Listed below are the linear thermal expansion coefficient at 300 K and isotopically pure lattice thermal conductivity at 300 K of 7 crystals that contain sulfur. All values are calculated, with PBEsol as the method and VASP as the program.

```
crystal            linear thermal expansion at 300 K (×10⁻⁶/K)  lattice thermal conductivity at 300 K, single isotopes (W/(m K))
BeS (wurtzite)                                               6                                                            162.72
FeS2 (Pa-3)                                                  7                                                             52.68
LiNbS2 (P6_3/mmc)                                           12                                                             15.50
Zn2TeS (R3m)                                                 9                                                              9.89
KYS2 (R-3m)                                                 15                                                              4.98
YTlS2 (R-3m)                                                17                                                              2.18
TlBiS2 (R-3m)                                               19                                                              1.24
```

Among all entries, the linear thermal expansion coefficient at 300 K is largest for TlBiS2, with 19 ×10⁻⁶/K, and smallest for BeS, with 6 ×10⁻⁶/K. Crystals with a higher isotopically pure lattice thermal conductivity at 300 K tend to have a smaller linear thermal expansion coefficient at 300 K, although the relation is not strict. LiNbS2 and Zn2TeS form an exception: the higher isotopically pure lattice thermal conductivity at 300 K belongs to LiNbS2 (15.50 W/(m K), compared with 9.89 W/(m K)), whereas its linear thermal expansion coefficient at 300 K (12 ×10⁻⁶/K) is larger than that of Zn2TeS (9 ×10⁻⁶/K).